Table of single layers with computed ionisation energy and band gap

For 6 single layers, we calculated ionisation energy and band gap with r2SCAN+D3(BJ) as implemented in VASP, and the results are collected below. The geometries come from an earlier relaxation with PBE.

| crystal | ionisation energy (eV) | band gap (eV) |
|---|---|---|
| BiSbTe3 | 5.4 | 1.00 |
| InTe | 5.7 | 1.79 |
| In2TeS | 6.0 | 1.72 |
| BiSbS3 | 6.2 | 1.05 |
| Al2SeS | 6.3 | 2.35 |
| InS | 6.6 | 2.15 |

As a rule, crystals with a higher ionisation energy here also have a larger band gap, though not every pair follows it. Look at BiSbS3 and InTe to see that the rule is not strict: BiSbS3 has a higher ionisation energy (6.2 eV against 5.7 eV), but a smaller band gap (1.05 eV against 1.79 eV).